**Screening of gallium-doped crystals that contain palladium by substitution energy, distance to the site's neighbours and change in volume per atom**

This table brings together the substitution energy, distance to the site's neighbours and change in volume per atom of 10 gallium-doped crystals that contain palladium. The numbers come from calculations with PBEsol in VASP.

| crystal | crystal structure | defect | substitution energy (eV) | mean distance to neighbours (Å) | change in volume (%) |
|---|---|---|---|---|---|
| HfPdSi | Pnma | Ga-doped, cell of 24 atoms | 0.916 | 2.6668 | 0.591 |
| Pd2Si | antifluorite | Ga-doped, cell of 24 atoms | 0.264 | 2.5078 | 0.662 |
| ZnAl4Pd | R-3m | Ga-doped, cell of 24 atoms | -0.057 | 2.6352 | 0.795 |
| PdPtGe | P-62m | Ga-doped, cell of 27 atoms | -0.191 | 2.6256 | -0.069 |
| HgPd | P4/mmm | Ga-doped, cell of 32 atoms | -0.580 | 2.8254 | -0.837 |
| Cs2PdCl4 | P4/mmm | Ga-doped, cell of 28 atoms | -0.703 | 2.1785 | 2.001 |
| Al3Pd4Ge | R3 | Ga-doped, cell of 32 atoms | -0.787 | 2.6154 | -0.267 |
| AuPd | R-3m | Ga-doped, cell of 32 atoms | -1.404 | 2.7735 | -0.606 |
| Pd2Pt | P-3m1 | Ga-doped, cell of 27 atoms | -1.739 | 2.7250 | -0.311 |
| Pd | fcc | Ga-doped, cell of 27 atoms | -2.203 | 2.7146 | -0.213 |

At the top of the range, the distance to the site's neighbours of Ga-doped HgPd is largest, at 2.8254 Å. At the bottom sits Ga-doped Cs2PdCl4, with 2.1785 Å. Crystals with a larger distance to the site's neighbours mostly have a smaller change in volume per atom, though the trend is not strict. Not every crystal fits, though. Ga-doped HfPdSi has a distance to the site's neighbours of 2.6668 Å against 2.6154 Å for Ga-doped Al3Pd4Ge, but its change in volume per atom, at 0.591 %, is larger than the -0.267 % of Ga-doped Al3Pd4Ge.

The energies below are for neutral defects, taking the pure elements as the source and sink of atoms.